## Computed minimum optical phonon frequency, elastic constant C33, formation energy and Young's modulus for a set of crystals of space group R-3

This table gathers calculated values of the minimum optical phonon frequency, elastic constant C33, formation energy and Young's modulus for 9 crystals of space group R-3. All of them come from PET-MAD-S 1.6 calculations run in UPET.

| crystal | min. optical phonon at Γ (cm⁻¹) | C33 (GPa) | formation energy (eV/atom) | Young's modulus (GPa) |
|---|---|---|---|---|
| Zr3CN | 160.0 | 311.7 | -1.262 | 259 |
| Al6Ag | 126.2 | 151.7 | 0.003 | 105 |
| GaInF6 | 137.5 | 101.5 | -2.879 | 76 |
| CuAuSn2 | 47.7 | 149.6 | -0.048 | 66 |
| HfZnF6 | 89.9 | 70.2 | -3.526 | 42 |
| TiZnBr6 | -37.3 | 70.0 | -1.245 | 38 |
| TiZnI6 | -49.7 | 59.3 | -0.843 | 33 |
| CaPdBr6 | 59.4 | 47.8 | -1.119 | 32 |
| LiBiBr6 | 35.1 | 27.9 | -0.792 | 10 |

Looking at the minimum optical phonon frequency column, Zr3CN stands at the top with 160.0 cm⁻¹, whereas TiZnI6, at -49.7 cm⁻¹, has the lowest minimum optical phonon frequency of the table. Across the table, crystals with a higher Young's modulus mostly have a higher minimum optical phonon frequency as well, although the link is not strict. The tendency does not hold for TiZnBr6 and CaPdBr6. Here the crystal with the higher Young's modulus is TiZnBr6 (38 GPa against 32 GPa), but the minimum optical phonon frequency of TiZnBr6 (-37.3 cm⁻¹) is lower than that of CaPdBr6 (59.4 cm⁻¹). The tendency is broken by TiZnI6 and LiBiBr6 as well, since TiZnI6 has the higher Young's modulus (33 GPa against 10 GPa) while its minimum optical phonon frequency, -49.7 cm⁻¹, is lower than the 35.1 cm⁻¹ of LiBiBr6. A mean minimum optical phonon frequency of 1.0 cm⁻¹ is found for the 3 crystals that contain zinc, and one of 94.3 cm⁻¹ for the remaining crystals.

A negative value among the phonon frequencies below marks an imaginary mode, which tells us that the crystal is not stable in this form.